Table of mean nearest-neighbour distance and density of states near the Fermi level for crystals of space group P-6m2 that contain germanium

Each row of the table is one of 9 crystals of space group P-6m2 that contain germanium. The columns give the mean nearest-neighbour distance and density of states near the Fermi level. All entries were obtained with PBE in GPAW.

```
crystal     mean nearest-neighbour distance (Å)  DOS within 0.2 eV of the Fermi level (states/eV per atom)
Na2GeSnO4                                  2.13                                                        0.0
Na6GeS                                     2.96                                                        0.3
LaInGe                                     2.92                                                        0.3
Ni4Si3Ge3                                  2.38                                                        0.3
Pt4Si3Ge3                                  2.53                                                        0.4
Zr4HgGeC2                                  2.48                                                        0.5
Zr4CdGeC2                                  2.49                                                        0.5
Zr4ZnGeC2                                  2.46                                                        0.6
Ni2Ru2SiGe                                 2.43                                                        0.8
```

A crystal's density of states near the Fermi level gives no clear hint of its mean nearest-neighbour distance in this set. The density of states near the Fermi level ranges from 0.0 states/eV per atom for Na2GeSnO4 to 0.8 states/eV per atom for Ni2Ru2SiGe.